Calculated net spin moments per atom are given here for 12 crystals of space group P4/mmm that contain platinum. The method is PBE, and the program is FLEUR. These calculations start from structures relaxed with PBEsol. The mean atomic mass is taken from the formula, not from the calculations.

| crystal | net moment per atom (μB) | mean atomic mass (u) |
|---|---|---|
| MnPt | 0.00 | 125.01 |
| Fe2CoPt | 0.00 | 91.43 |
| NiPt6Si | 0.00 | 157.16 |
| Fe2PtIr | 0.00 | 124.75 |
| CoNi6Pt | 0.75 | 75.77 |
| Co3PdPt2 | 1.11 | 112.23 |
| Co5Ni2Pt3 | 1.12 | 99.73 |
| FeNi2Pt | 1.18 | 92.08 |
| Fe5Ni2Pt3 | 1.61 | 98.19 |
| Fe3Co2Pt | 1.98 | 80.08 |
| Fe9Ni2Pt | 2.11 | 67.92 |
| Fe3Pt | 2.13 | 90.65 |

Compare Fe2CoPt and Fe3Pt. Their mean atomic mass is almost equal: 91.43 u and 90.65 u. Their net spin moment per atom is not: 0.00 μB and 2.13 μB. Where the mean atomic mass is higher, the net spin moment per atom is usually smaller. Compare Fe5Ni2Pt3 with CoNi6Pt. The mean atomic mass of Fe5Ni2Pt3 is higher: 98.19 u against 75.77 u. The net spin moment per atom of Fe5Ni2Pt3 is larger: 1.61 μB against 0.75 μB.